Band gap, lattice parameter b, maximum zone-centre phonon frequency without LO shift and lattice parameter c across crystals of space group Cmme that contain oxygen

The table below lists band gap, lattice parameter b, maximum zone-centre phonon frequency without LO shift and lattice parameter c for 7 crystals of space group Cmme that contain oxygen. All values were calculated with PBEsol in VASP.

```
crystal  band gap (eV)  b (Å)  max. phonon at Γ, no LO shift (cm⁻¹)   c (Å)
TlAuO            0.000   8.92                                 613.0  4.4577
CuHgO            0.000   8.64                                 649.4  4.3171
CuAuO            0.178   6.81                                 672.7  4.2599
CuAgO            0.268   7.56                                 676.6  3.9178
AgAuO            0.387   7.59                                 599.3  4.2406
LiAuO            1.142   6.60                                 721.7  4.1600
NaAuO            1.610   7.53                                 638.6  4.2665
```

Maximum zone-centre phonon frequency without LO shift and lattice parameter b mostly move in opposite directions. Where the maximum zone-centre phonon frequency without LO shift is higher, the lattice parameter b is usually smaller. Compare TlAuO with AgAuO. TlAuO has the higher maximum zone-centre phonon frequency without LO shift of the two, 613.0 cm⁻¹ against 599.3 cm⁻¹. Its lattice parameter b is still larger, 8.92 Å against 7.59 Å. LiAuO has the highest maximum zone-centre phonon frequency without LO shift in the table, at 721.7 cm⁻¹. AgAuO has the lowest, at 599.3 cm⁻¹.